### Crystals of space group F-43m that contain oxygen compared by net spin moment per atom, band gap and lattice parameter a

With PBEsol in the unnamed plane-wave code, we calculate the net spin moment per atom, band gap and lattice parameter a of 9 crystals of space group F-43m that contain oxygen and list them below.

| crystal | net moment per atom (μB) | band gap (eV) | a (Å) |
|---|---|---|---|
| BaCaGaRuO6 | 0.294 | 0.0 | 7.8169 |
| BaSrFeBiO6 | 0.295 | 0.0 | 8.1791 |
| Cu6SiO8 | 0.330 | 0.0 | 9.5838 |
| KEuHfMoO6 | 0.684 | 0.0 | 8.0092 |
| LiEuHfWO6 | 0.685 | 0.0 | 7.9686 |
| NaEuHfWO6 | 0.686 | 0.0 | 7.9849 |
| KEuHfWO6 | 0.687 | 0.0 | 8.0219 |
| KEuHfCrO6 | 0.800 | 0.0 | 7.8228 |
| MnFe2O4 | 1.114 | 0.0 | 8.2947 |

The lattice parameter a ranges from 7.8169 Å for BaCaGaRuO6 to 9.5838 Å for Cu6SiO8. Knowing the net spin moment per atom of a crystal in this table tells us little about its lattice parameter a. We follow one element down its group in LiEuHfWO6 7.9686 Å, NaEuHfWO6 7.9849 Å, KEuHfWO6 8.0219 Å. The lattice parameter a rises at every step.